For 9 crystals that contain nitrogen, the density, volume per atom and formation energy were calculated with PBEsol using VASP 6.6.1. The values are given below. No calculation is needed for the mean atomic mass, which is fixed by the formula of each crystal.

| crystal | structure | mean atomic mass (u) | density (g/cm³) | volume per atom (Å³) | formation energy (eV/atom) |
|---|---|---|---|---|---|
| Al6InAs2N5 | Imm2 | 35 | 4.263 | 13.82 | −0.801 |
| ZrZnN2 | P3m1 | 46 | 6.335 | 12.10 | −1.053 |
| CrMo2N3 | Cmc2_1 | 48 | 8.589 | 9.21 | −0.631 |
| TiMo3CN3 | P3m1 | 49 | 8.229 | 9.83 | −0.831 |
| NbN | P-62m | 53 | 7.904 | 11.23 | −1.371 |
| HfNb2Mo3N6 | P-6m2 | 61 | 9.923 | 10.27 | −0.925 |
| HfNbMoN3 | Imm2 | 68 | 10.582 | 10.71 | −1.206 |
| LaHfNO2 | Pmma | 73 | 8.740 | 13.81 | −2.861 |
| Hf5SnN6 | C2/m | 91 | 12.636 | 11.99 | −1.437 |

A higher mean atomic mass mostly goes together with a higher density in this table. An exception is found for NbN and CrMo2N3: NbN has the higher mean atomic mass of the two (53 u against 48 u), yet its density is lower (7.904 g/cm³ against 8.589 g/cm³). Although the atoms of NbN are heavier than those of CrMo2N3, NbN has the lower density. The reason is the volume per atom, which is 11.23 Å³ for NbN and 9.21 Å³ for CrMo2N3, and density is mean atomic mass divided by that volume.

It cannot be concluded from such calculations that every one of these crystals can be synthesised. Some are known only as hypothetical structures.